## Bulk modulus and longitudinal speed of sound for a set of crystals that contain tin

The table lists the bulk modulus and longitudinal speed of sound of 11 crystals that contain tin, as calculated with rigid-ion Morse in LAMMPS 22 Jul 2025.

```
crystal     structure  bulk modulus (GPa)  longitudinal speed of sound (km/s)
Si6GeSnO16         C2                8.39                                3.89
Ba4TiSnO8        C2/m              101.33                                5.09
TiGe4SnO12         C2              111.78                                6.51
Zn2GeSnO6        C2/m              155.46                                6.57
Ba2ZrSnO6       Fm-3m              165.53                                6.63
BaSrTiSnO6     P4/nmm              159.81                                6.71
CoSnO3            R3c              174.34                                6.73
SrCaSn2O6       Fm-3m              157.08                                6.97
Al2SnO5          Pnma              143.33                                7.12
Ti2Sn3O10     P-42_1m              215.41                                7.97
Si3SnO8          Pmmm              284.44                                9.58
```

With 9.58 km/s, the longitudinal speed of sound of Si3SnO8 is the highest in the table. That of Si6GeSnO16, 3.89 km/s, is the lowest. A general tendency is observed for the bulk modulus and the longitudinal speed of sound to rise together. An exception is formed by Ba2ZrSnO6 and Al2SnO5: Ba2ZrSnO6 has the higher bulk modulus (165.53 GPa against 143.33 GPa), yet its longitudinal speed of sound is lower (6.63 km/s against 7.12 km/s). A mean longitudinal speed of sound of 5.66 km/s is found for the 3 crystals that contain germanium. The others average 7.10 km/s.